**Gallium-doped crystals that contain cobalt: maximum atomic spin moment and change in volume per atom**

The table below lists the maximum atomic spin moment and change in volume per atom of 9 gallium-doped crystals that contain cobalt, as calculated with PBE in VASP 6.6.1.

| crystal | crystal structure | defect | max. spin moment of an atom (μB) | change in volume (%) |
|---|---|---|---|---|
| FeCo2Si | Heusler | Ga-doped, cell of 32 atoms | 2.8 | 0.76 |
| Fe7Co | Im-3m | Ga-doped, cell of 32 atoms | 2.5 | 0.48 |
| CoCl2 | I-42d | Ga-doped, cell of 30 atoms | 2.3 | 1.03 |
| AlFeCo2 | Heusler | Ga-doped, cell of 32 atoms | 2.7 | 0.19 |
| CsCoCl3 | P6_3/mmc | Ga-doped, cell of 30 atoms | 2.5 | 1.04 |
| Co | fcc | Ga-doped, cell of 27 atoms | 1.7 | 0.64 |
| BeCo | CsCl type | Ga-doped, cell of 32 atoms | 0.5 | 2.68 |
| FeCoNi | I4mm | Ga-doped, cell of 27 atoms | 2.6 | 0.27 |
| Co3S4 | Fd-3m | Ga-doped, cell of 28 atoms | 0.7 | 3.36 |

On the whole, crystals with a larger maximum atomic spin moment have a smaller change in volume per atom. Consider, as a counterexample, Ga-doped CsCoCl3 and Ga-doped Co. The maximum atomic spin moment is 2.5 μB for Ga-doped CsCoCl3 and 1.7 μB for Ga-doped Co, whereas the change in volume per atom is 1.04 % and 0.64 %, so the change in volume per atom of Ga-doped CsCoCl3 is larger despite its larger maximum atomic spin moment.